**Results for crystals that contain zinc: Poisson's ratio and longitudinal speed of sound**

For 9 crystals that contain zinc, the table gives the Poisson's ratio and longitudinal speed of sound. The values come from calculations with SevenNet-0, carried out in SevenNet 0.13.0.

```json
[
  {"crystal": "MgZnSi4O10 (Amm2)", "Poisson's ratio": 0.282, "longitudinal speed of sound (km/s)": 8.096},
  {"crystal": "ZnSnO3 (R3c)", "Poisson's ratio": 0.330, "longitudinal speed of sound (km/s)": 6.246},
  {"crystal": "ZnHgS2 (P3m1)", "Poisson's ratio": 0.344, "longitudinal speed of sound (km/s)": 3.654},
  {"crystal": "Zn2PBr (P-6m2)", "Poisson's ratio": 0.360, "longitudinal speed of sound (km/s)": 4.159},
  {"crystal": "ZnCd3Te2Se2 (Cmm2)", "Poisson's ratio": 0.362, "longitudinal speed of sound (km/s)": 3.245},
  {"crystal": "ZnTe (P6_422)", "Poisson's ratio": 0.363, "longitudinal speed of sound (km/s)": 3.299},
  {"crystal": "ZnCd3HgTe4Se (C222)", "Poisson's ratio": 0.368, "longitudinal speed of sound (km/s)": 2.953},
  {"crystal": "ZnInNiSb (P3m1)", "Poisson's ratio": 0.408, "longitudinal speed of sound (km/s)": 3.346},
  {"crystal": "Zr3HfNb2Zn6 (Cmm2)", "Poisson's ratio": 0.424, "longitudinal speed of sound (km/s)": 3.395}
]
```

Among these crystals, Zr3HfNb2Zn6 reaches the highest Poisson's ratio. The crystal with the lowest Poisson's ratio is MgZnSi4O10. On the whole, the crystals with the higher longitudinal speed of sound are those with the lower Poisson's ratio. Compare Zr3HfNb2Zn6 with ZnCd3Te2Se2. The longitudinal speed of sound is 3.395 km/s for Zr3HfNb2Zn6 and 3.245 km/s for ZnCd3Te2Se2. The Poisson's ratio, however, is 0.424 for Zr3HfNb2Zn6 and 0.362 for ZnCd3Te2Se2, so it is higher for Zr3HfNb2Zn6.